Below are calculated band gaps for 14 crystals that contain zinc. Method: PBEsol, program: Quantum ESPRESSO. All structures come from an earlier relaxation with LDA. The mean atomic mass is simply taken from each formula and isn't part of the calculated results.

```
crystal	mean atomic mass (u)	band gap (eV)
MgZnO2 (R-3m)	30	2.8
ZnGeN2 (Pna2_1)	42	2.0
MgZnO2 (P4/mmm)	30	1.8
ZnGa2Se2S2 (Cmm2)	61	1.4
ZnCd3S4 (P-43m)	66	1.2
ZnCd2SeS2 (Cm)	72	1.0
ZnO (P4_2/mnm)	41	0.8
Cs2Zn3TeN2 (P6/mmm)	77	0.8
Cs2Zn3SN2 (P6/mmm)	65	0.7
ZnPb2SeS2 (Cm)	104	0.6
Mg2ZnCu3 (R-3m)	51	0.0
ZnCoO2 (P3m1)	39	0.0
MnZnS2 (P4/mmm)	46	0.0
ZnS (rock salt)	49	0.0
```

There is no clear trend linking band gap to mean atomic mass among these crystals.